**Summary of computed transverse speed of sound and Poisson's ratio for crystals that contain niobium**

The table lists the transverse speed of sound and Poisson's ratio of 15 crystals that contain niobium, calculated with PBE in the unnamed code.

```
crystal,structure,transverse speed of sound (km/s),Poisson's ratio
CaMgNb2P4,P4/mmm,3.75,0.27
NbZn2,cubic Laves,3.23,0.25
HfNbCrN3,P3m1,3.20,0.31
Nb2ZnCdO7,C2,2.01,0.38
NbRuSb,half-Heusler,2.73,0.33
TaNbP2,Pc,3.69,0.25
BaNb2O6,P-31m,2.60,0.33
LuNbGe2O8,I-4m2,3.57,0.31
BaNbSbO6,P312,2.60,0.32
Na2TaNbO6,P4/m,4.35,0.19
LuNbSi2O8,I-4m2,4.10,0.29
Lu2TaNbO8,P2,2.28,0.30
NaLiNb2O6,R3,2.87,0.30
Li2NbBiO6,R3,1.88,0.36
Nb6BiSb,Pm-3,2.75,0.31
```

The Poisson's ratio ranged from 0.19 for Na2TaNbO6 to 0.38 for Nb2ZnCdO7. On the whole, the Poisson's ratio and the transverse speed of sound moved in opposite directions: crystals whose Poisson's ratio was higher mostly had a lower transverse speed of sound. Compared with Lu2TaNbO8, NbRuSb had a higher Poisson's ratio (0.33 against 0.30) but a higher transverse speed of sound (2.73 km/s against 2.28 km/s), contrary to the trend.

The calculations say nothing about whether each of these crystals can be prepared. Some have only been proposed in theory.